The Fermi velocities of crystals of space group P-3m1

Using GPAW with local orbitals at the PBE level, we have calculated the Fermi velocities of 9 crystals of space group P-3m1, and the table below sets them side by side. The mean atomic mass in the table is not a result of the calculations but follows directly from the formula.

```
crystal  mean Fermi velocity (×10⁵ m/s)  mean atomic mass (u)
MnMoP2                              3.7                 53.21
FeMoP2                              3.0                 53.44
CoMoP2                              3.9                 54.21
HfTiN2                              4.1                 63.59
SiSn                                4.3                 73.40
HfMoP2                              3.9                 84.10
PtAs2                               9.8                114.97
CuAuSn2                            11.2                124.48
AuPdSn2                             9.6                135.20
```

The table suggests that the mean atomic mass generally follows the Fermi velocity: crystals whose Fermi velocity is higher mostly have a mean atomic mass that is higher too. The tendency does not hold for HfTiN2 and HfMoP2. With a higher Fermi velocity (4.1 ×10⁵ m/s against 3.9 ×10⁵ m/s), HfTiN2 still has a lower mean atomic mass (63.59 u against 84.10 u). Averaging over the 4 crystals that contain molybdenum, we obtain a Fermi velocity of 3.6 ×10⁵ m/s, whereas the rest of the table gives 7.8 ×10⁵ m/s. Of the crystals in the table, CuAuSn2 has the highest Fermi velocity, 11.2 ×10⁵ m/s, and FeMoP2 the lowest, 3.0 ×10⁵ m/s.